## Cadmium-doped crystals that contain oxygen: maximum atomic spin moment, substitution energy and maximum gap near the Fermi level

Below, 15 cadmium-doped crystals that contain oxygen are listed together with their maximum atomic spin moment, substitution energy and maximum gap near the Fermi level. All values were computed in VASP with PBEsol.

```json
[
  {"crystal": "AlCuO2", "crystal structure": "P6_3/mmc", "defect": "Cd-doped, cell of 32 atoms", "max. spin moment of an atom (μB)": 0.2, "substitution energy (eV)": 1.32, "max. gap near the Fermi level (eV)": 1.050},
  {"crystal": "Al2AsPO8", "crystal structure": "I-4", "defect": "Cd-doped, cell of 24 atoms", "max. spin moment of an atom (μB)": 0.2, "substitution energy (eV)": 7.46, "max. gap near the Fermi level (eV)": 3.997},
  {"crystal": "Li2O", "crystal structure": "Pnma", "defect": "Cd-doped, cell of 48 atoms", "max. spin moment of an atom (μB)": 0.2, "substitution energy (eV)": 4.62, "max. gap near the Fermi level (eV)": 2.915},
  {"crystal": "La2O3", "crystal structure": "P-3m1", "defect": "Cd-doped, cell of 45 atoms", "max. spin moment of an atom (μB)": 0.1, "substitution energy (eV)": 7.91, "max. gap near the Fermi level (eV)": 3.536},
  {"crystal": "NiO", "crystal structure": "R-3m", "defect": "Cd-doped, cell of 28 atoms", "max. spin moment of an atom (μB)": 1.3, "substitution energy (eV)": 0.12, "max. gap near the Fermi level (eV)": 0.553},
  {"crystal": "AlFeBi2O6", "crystal structure": "R3", "defect": "Cd-doped, cell of 40 atoms", "max. spin moment of an atom (μB)": 3.7, "substitution energy (eV)": 1.34, "max. gap near the Fermi level (eV)": 0.507},
  {"crystal": "Al2GaInO6", "crystal structure": "R3", "defect": "Cd-doped, cell of 40 atoms", "max. spin moment of an atom (μB)": 0.1, "substitution energy (eV)": 4.08, "max. gap near the Fermi level (eV)": 2.630},
  {"crystal": "AlAsN2O", "crystal structure": "Cc", "defect": "Cd-doped, cell of 30 atoms", "max. spin moment of an atom (μB)": 0.2, "substitution energy (eV)": 6.16, "max. gap near the Fermi level (eV)": 2.723},
  {"crystal": "Li2AlGaO4", "crystal structure": "C2/m", "defect": "Cd-doped, cell of 32 atoms", "max. spin moment of an atom (μB)": 0.1, "substitution energy (eV)": 4.82, "max. gap near the Fermi level (eV)": 3.907},
  {"crystal": "LaYO3", "crystal structure": "P3m1", "defect": "Cd-doped, cell of 30 atoms", "max. spin moment of an atom (μB)": 0.1, "substitution energy (eV)": 8.16, "max. gap near the Fermi level (eV)": 3.665},
  {"crystal": "AlAgO2", "crystal structure": "P6_3/mmc", "defect": "Cd-doped, cell of 32 atoms", "max. spin moment of an atom (μB)": 0.1, "substitution energy (eV)": 7.54, "max. gap near the Fermi level (eV)": 1.202},
  {"crystal": "Si2N2O", "crystal structure": "Cmc2_1", "defect": "Cd-doped, cell of 40 atoms", "max. spin moment of an atom (μB)": 0.3, "substitution energy (eV)": 8.86, "max. gap near the Fermi level (eV)": 4.154},
  {"crystal": "NaTlO2", "crystal structure": "R-3m", "defect": "Cd-doped, cell of 28 atoms", "max. spin moment of an atom (μB)": 0.1, "substitution energy (eV)": 0.68, "max. gap near the Fermi level (eV)": 0.663},
  {"crystal": "ScAlGa2O6", "crystal structure": "R3", "defect": "Cd-doped, cell of 40 atoms", "max. spin moment of an atom (μB)": 0.1, "substitution energy (eV)": 4.31, "max. gap near the Fermi level (eV)": 3.520},
  {"crystal": "K3BiO3", "crystal structure": "P2_13", "defect": "Cd-doped, cell of 28 atoms", "max. spin moment of an atom (μB)": 0.2, "substitution energy (eV)": 3.10, "max. gap near the Fermi level (eV)": 2.533}
]
```

Cd-doped Si2N2O and Cd-doped AlFeBi2O6 mark the two ends of the maximum gap near the Fermi level range, at 4.154 eV and 0.507 eV respectively. Maximum gap near the Fermi level and substitution energy are positively correlated in this set: crystals whose maximum gap near the Fermi level is larger mostly have a higher substitution energy. Compared with Cd-doped AlAgO2, Cd-doped ScAlGa2O6 combines a larger maximum gap near the Fermi level (3.520 eV versus 1.202 eV) with a lower substitution energy (4.31 eV versus 7.54 eV), contrary to the tendency stated above.

Defect energies are for neutral defects, with atoms exchanged with the pure elements.